Data set: outward shift of the neighbours and density of states near the Fermi level of point defects in crystals that contain sulfur

The table below covers 12 point defects in crystals that contain sulfur and gives the outward shift of the neighbours and density of states near the Fermi level of each. PBE+D3(BJ) calculations in VASP 6.6.1 supply every value.

```
crystal,crystal structure,defect,mean outward shift of neighbours (Å),DOS within 0.4 eV of the Fermi level (states/eV per atom)
NbSeS,P-6m2,"Nb vacancy (site 3 of 3), cell of 35 atoms",-0.08,0.70
TaS2,R-3m,"S vacancy (site 1 of 2), cell of 23 atoms",-0.05,0.45
CuC2S2N2,P-1,"Cu vacancy, cell of 27 atoms",0.25,0.35
Bi4SeS,P-3m1,"S vacancy, cell of 35 atoms",0.00,0.34
PdPtTe2S2,Pm,"S-on-Te antisite (9-fold site), cell of 24 atoms",0.01,0.34
TiMoTeS3,P3m1,"S vacancy (site 2 of 3), cell of 23 atoms",0.23,0.33
ReMoSn2S8,P3m1,"S vacancy (site 2 of 8), cell of 35 atoms",-0.10,0.33
TaWSe2S2,P-6m2,"W-on-Ta antisite, cell of 24 atoms",-0.03,0.31
NbWMo2S8,P3m1,"S vacancy (site 6 of 8), cell of 35 atoms",0.00,0.25
Pt3Se5S,P3m1,"Pt-on-S antisite, cell of 36 atoms",0.02,0.23
ZrSeS,P6_3mc,"Se-on-Zr antisite, cell of 24 atoms",0.08,0.23
Pt3Se4S2,R3,"S-on-Se antisite (site 1 of 2), cell of 36 atoms",-0.03,0.21
```

The table's largest outward shift of the neighbours belongs to the Cu vacancy in CuC2S2N2 (0.25 Å), its smallest to the S vacancy in ReMoSn2S8 (-0.10 Å). We see no clear link between the outward shift of the neighbours and the density of states near the Fermi level across this table.